## Computed effective hole mass, minimum direct gap and volume per atom of selected crystals that contain scandium

Listed below are the effective hole mass, minimum direct gap and volume per atom of 12 crystals that contain scandium. All values were obtained from r2SCAN calculations in VASP.

| crystal | hole mass (mₑ) | minimum direct gap (eV) | volume per atom (Å³) |
|---|---|---|---|
| ScAlGaN3 (P3m1) | 0.70 | 2.44 | 9.7 |
| Sc3AlN4 (P2_1/m) | 0.42 | 0.66 | 10.7 |
| ScAlIn2N4 (I-4m2) | 0.84 | 1.67 | 11.4 |
| Sc2BN3 (P3m1) | 1.92 | 2.40 | 11.9 |
| Y3ScGa2N6 (C2/m) | 0.49 | 1.72 | 12.4 |
| Sc2AlGaN4 (P3m1) | 3.59 | 3.22 | 12.7 |
| KScSn2O6 (P4/mmm) | 1.47 | 2.78 | 12.8 |
| Y3Sc2GaN6 (P2/m) | 0.43 | 0.81 | 13.0 |
| LaYSc2O6 (P-3m1) | 1.65 | 3.70 | 14.3 |
| Li2ScAsS4 (C2/m) | 0.70 | 2.09 | 17.9 |
| Sc2In2P3F3 (C2) | 1.33 | 0.87 | 20.4 |
| ScAuTe2 (R-3m) | 0.26 | 1.02 | 32.8 |

A larger minimum direct gap is mostly accompanied by a larger effective hole mass in this table. An exception is Y3ScGa2N6: its minimum direct gap is larger than that of Sc2In2P3F3 (1.72 eV against 0.87 eV), yet its effective hole mass is smaller (0.49 mₑ against 1.33 mₑ). KScSn2O6 and Sc2BN3 also depart from the trend. KScSn2O6 has the larger minimum direct gap (2.78 eV against 2.40 eV) but the smaller effective hole mass (1.47 mₑ against 1.92 mₑ). LaYSc2O6 has the largest minimum direct gap of all entries, 3.70 eV, while Sc3AlN4 has the smallest minimum direct gap, 0.66 eV.